Calculated Poisson's ratio, linear thermal expansion coefficient at 300 K and bulk modulus of crystals of space group Pnnm

For 10 crystals of space group Pnnm, the Poisson's ratio, linear thermal expansion coefficient at 300 K and bulk modulus were calculated with PET-OMAD-S, using UPET, and are given below.

| crystal | Poisson's ratio | linear thermal expansion at 300 K (×10⁻⁶/K) | bulk modulus (GPa) |
|---|---|---|---|
| CdCl2 | 0.323 | 25.02 | 35 |
| CaI2 | 0.320 | 21.21 | 18 |
| FeSe2 | 0.211 | 9.14 | 127 |
| RuSe2 | 0.258 | 8.43 | 134 |
| RuAs2 | 0.226 | 8.18 | 149 |
| OsAs2 | 0.227 | 7.57 | 161 |
| FeS2 | 0.192 | 7.51 | 163 |
| FeAs2 | 0.233 | 7.45 | 142 |
| OsS2 | 0.220 | 6.30 | 170 |
| FeP2 | 0.199 | 5.57 | 183 |

No crystal in the table had a bulk modulus above that of FeP2, which was 183 GPa, or below that of CaI2, which was 18 GPa. In most cases, a higher bulk modulus went with a smaller linear thermal expansion coefficient at 300 K. The tendency did not hold for OsAs2 and FeAs2. OsAs2 had a bulk modulus of 161 GPa and a linear thermal expansion coefficient at 300 K of 7.57 ×10⁻⁶/K, while FeAs2 had 142 GPa and 7.45 ×10⁻⁶/K, so the higher bulk modulus came with the larger linear thermal expansion coefficient at 300 K.